Point defects in crystals that contain oxygen: distance to the site's neighbours, change in volume per atom and density of states near the Fermi level

Calculated distance to the site's neighbours, change in volume per atom and density of states near the Fermi level for 12 point defects in crystals that contain oxygen. Method PBEsol, program unnamed.

```json
[
  {"crystal": "BaBiO3", "crystal structure": "C2/m", "defect": "K-doped, cell of 30 atoms", "mean distance to neighbours (Å)": 2.9067, "change in volume (%)": -1.61, "DOS within 0.4 eV of the Fermi level (states/eV per atom)": 0.126},
  {"crystal": "Hf2WMoO10", "crystal structure": "Cm", "defect": "Nb-doped, cell of 28 atoms", "mean distance to neighbours (Å)": 2.0038, "change in volume (%)": -0.46, "DOS within 0.4 eV of the Fermi level (states/eV per atom)": 0.055},
  {"crystal": "SrCu2O3", "crystal structure": "Cmmm", "defect": "Li-doped, cell of 36 atoms", "mean distance to neighbours (Å)": 1.9746, "change in volume (%)": -0.33, "DOS within 0.4 eV of the Fermi level (states/eV per atom)": 0.295},
  {"crystal": "Bi2TeO2", "crystal structure": "I4/mmm", "defect": "5.56% Sb", "mean distance to neighbours (Å)": 2.1585, "change in volume (%)": -0.27, "DOS within 0.4 eV of the Fermi level (states/eV per atom)": 0.073},
  {"crystal": "SrRuO3", "crystal structure": "Imma", "defect": "N-doped, cell of 30 atoms", "mean distance to neighbours (Å)": 1.7866, "change in volume (%)": 0.02, "DOS within 0.4 eV of the Fermi level (states/eV per atom)": 0.483},
  {"crystal": "TiIrO4", "crystal structure": "Cmmm", "defect": "N-doped, cell of 24 atoms", "mean distance to neighbours (Å)": 1.9530, "change in volume (%)": 0.40, "DOS within 0.4 eV of the Fermi level (states/eV per atom)": 0.361},
  {"crystal": "Ba2Nb5O9", "crystal structure": "P4/mmm", "defect": "F-doped, cell of 32 atoms", "mean distance to neighbours (Å)": 2.2102, "change in volume (%)": 0.58, "DOS within 0.4 eV of the Fermi level (states/eV per atom)": 0.252},
  {"crystal": "Ag5Pb2O6", "crystal structure": "P-31m", "defect": "Na-doped, cell of 26 atoms", "mean distance to neighbours (Å)": 2.2699, "change in volume (%)": 0.75, "DOS within 0.4 eV of the Fermi level (states/eV per atom)": 0.108},
  {"crystal": "GdO", "crystal structure": "zinc blende", "defect": "La-doped, cell of 32 atoms", "mean distance to neighbours (Å)": 2.3923, "change in volume (%)": 0.98, "DOS within 0.4 eV of the Fermi level (states/eV per atom)": 1.821},
  {"crystal": "TaIrO4", "crystal structure": "Pmn2_1", "defect": "12.5% Sb", "mean distance to neighbours (Å)": 2.2363, "change in volume (%)": 1.37, "DOS within 0.4 eV of the Fermi level (states/eV per atom)": 0.306},
  {"crystal": "MnInO3", "crystal structure": "P6_3/mmc", "defect": "12.5% Sn", "mean distance to neighbours (Å)": 2.0129, "change in volume (%)": 3.18, "DOS within 0.4 eV of the Fermi level (states/eV per atom)": 0.172},
  {"crystal": "CaCuO2", "crystal structure": "P4/mmm", "defect": "Cl-doped, cell of 32 atoms", "mean distance to neighbours (Å)": 2.1055, "change in volume (%)": 4.23, "DOS within 0.4 eV of the Fermi level (states/eV per atom)": 0.165}
]
```

Range of distance to the site's neighbours: from 1.7866 Å for N-doped SrRuO3 to 2.9067 Å for K-doped BaBiO3. Distance to the site's neighbours and density of states near the Fermi level show no consistent trend here.